**The surface energy and mean nearest-neighbour distance of films that contain indium**

The following table holds the surface energy and mean nearest-neighbour distance of 12 films that contain indium. Each value was obtained from a PET-OMat-S calculation in UPET.

```
crystal             crystal structure    film  surface energy (J/m²)  mean nearest-neighbour distance (Å)
Sc2AlIn2N5(100)                  C2/m  18.3 Å                   2.18                                2.160
InN(110)                    rock salt   9.8 Å                   1.38                                2.267
CuInS2(11-20)                    P3m1   7.9 Å                   0.29                                2.325
Al2GaIn2P5(11-20)                 R3m   6.0 Å                   0.72                                2.395
Al2In3AsP4(11-20)                 R3m   8.1 Å                   0.58                                2.447
V2In(100)                      I4/mmm   4.7 Å                   1.81                                2.483
Ga3In2SbAs4(010)                   Cm   8.4 Å                   0.45                                2.534
Al2In3SbAs4(11-20)                R3m   4.3 Å                   0.37                                2.538
AlIn2As3(010)                    Imm2  18.9 Å                   0.47                                2.551
Ga4InSb5(11-20)                   R3m   4.5 Å                   0.34                                2.665
In2SbAs(11-20)                    R3m   4.5 Å                   0.31                                2.709
Al2GaInTe3Se(010)                Immm  14.6 Å                   0.14                                2.835
```

- The mean nearest-neighbour distance mostly falls as the surface energy rises.
- The tendency does not hold for AlIn2As3(010) and CuInS2(11-20). Although the surface energy is higher for AlIn2As3(010), at 0.47 J/m² compared with 0.29 J/m², its mean nearest-neighbour distance of 2.551 Å is larger than the 2.325 Å of CuInS2(11-20).
- Among these crystals, Al2GaInTe3Se(010) reaches the largest mean nearest-neighbour distance. The crystal with the smallest mean nearest-neighbour distance is Sc2AlIn2N5(100).